Using GPAW, we computed the formation energies of 13 crystals of space group Pmm2 at the r2SCAN+D3(BJ) level. The results are listed in the table. The mean atomic mass is included for reference and is fixed by the formula, independent of the calculations.

| crystal | formation energy (eV/atom) | mean atomic mass (u) |
|---|---|---|
| MgSn3O4 | -1.66 | 56 |
| NbVReWS8 | -0.97 | 64 |
| SiGeP2Cl2 | -0.06 | 39 |
| CdSn3O4 | -1.28 | 67 |
| TiNbReWS8 | -1.04 | 64 |
| SiGeAs2Cl2 | -0.06 | 54 |
| NbWMo2S8 | -1.10 | 60 |
| VWMo2S8 | -1.05 | 57 |
| Nb2ReWS8 | -1.13 | 68 |
| TaReSn2S8 | -0.52 | 72 |
| TaW3S8 | -1.07 | 82 |
| NbWMo2Se8 | -0.78 | 92 |
| Nb2WMoSe8 | -0.83 | 91 |

The mean atomic mass and the formation energy vary largely independently of one another in the present data.